The table gives density of states near the Fermi level, change in volume per atom and distance to the site's neighbours for 8 point defects in crystals that contain niobium, calculated with r2SCAN in the unnamed code.

| crystal | crystal structure | defect | DOS within 0.4 eV of the Fermi level (states/eV per atom) | change in volume (%) | mean distance to neighbours (Å) |
|---|---|---|---|---|---|
| NbVO4 | I4_1md | 25% W | 0.239 | -0.33 | 1.9397 |
| Hf2Ta2NbC5 | R3m | Pb-doped, cell of 30 atoms | 0.252 | 2.80 | 2.3858 |
| Ta5NbC3 | Cm | 10% V | 0.289 | -1.57 | 2.0899 |
| NbB2 | P6/mmm | 12.5% Al | 0.331 | 9.44 | 2.0267 |
| NbMoN2 | P-6m2 | W-doped, cell of 36 atoms | 0.554 | 0.06 | 2.1416 |
| Nb5Si3 | P6_3/mcm | 10% Hf | 0.698 | 1.22 | 2.6913 |
| Nb3Ir | Pm-3n | 25% Pt | 0.776 | 0.39 | 2.8995 |
| NbCr2 | cubic Laves | Ti-doped, cell of 24 atoms | 0.821 | 1.42 | 2.5234 |

At the top of the range in density of states near the Fermi level stands Ti-doped NbCr2, with 0.821 states/eV per atom. At the bottom stands NbVO4 with 25% W, with 0.239 states/eV per atom. On the whole, the distance to the site's neighbours is larger where the density of states near the Fermi level is higher. NbB2 with 12.5% Al goes against this. Its density of states near the Fermi level is higher than that of Pb-doped Hf2Ta2NbC5 (0.331 states/eV per atom against 0.252 states/eV per atom), yet its distance to the site's neighbours is smaller (2.0267 Å against 2.3858 Å).